Bulk modulus, Young's modulus, formation energy and lattice parameter c computed for crystals of space group C222_1

Calculations with SevenNet-0 in SevenNet 0.13.0 gave the bulk modulus, Young's modulus, formation energy and lattice parameter c of the 7 crystals of space group C222_1 listed here.

| crystal | bulk modulus (GPa) | Young's modulus (GPa) | formation energy (eV/atom) | c (Å) |
|---|---|---|---|---|
| NaLiAl2O4 | 80.05 | 106.18 | −2.6758 | 6.740 |
| AlGaIn3P5 | 63.66 | 74.91 | −0.3285 | 5.772 |
| AlGa2As3 | 61.02 | 74.51 | −0.4045 | 5.745 |
| Na2ZnGeO4 | 64.23 | 60.88 | −1.7533 | 7.276 |
| In3As2P | 46.44 | 51.77 | −0.2229 | 6.098 |
| TiSiO4 | 14.80 | 44.25 | −2.9428 | 7.774 |
| SnSiO4 | 8.08 | 30.28 | −2.0930 | 7.570 |

Crystals with a higher Young's modulus tended to have a higher bulk modulus as well. Not every crystal followed this tendency. AlGaIn3P5, with a Young's modulus of 74.91 GPa, had a higher Young's modulus than Na2ZnGeO4 (60.88 GPa), yet its bulk modulus of 63.66 GPa was lower than the 64.23 GPa of Na2ZnGeO4.

The 3 crystals that contain aluminium had a mean Young's modulus of 85.20 GPa, the others a mean of 46.80 GPa. NaLiAl2O4 showed the highest Young's modulus in the table (106.18 GPa), while the lowest Young's modulus, 30.28 GPa, was found for SnSiO4.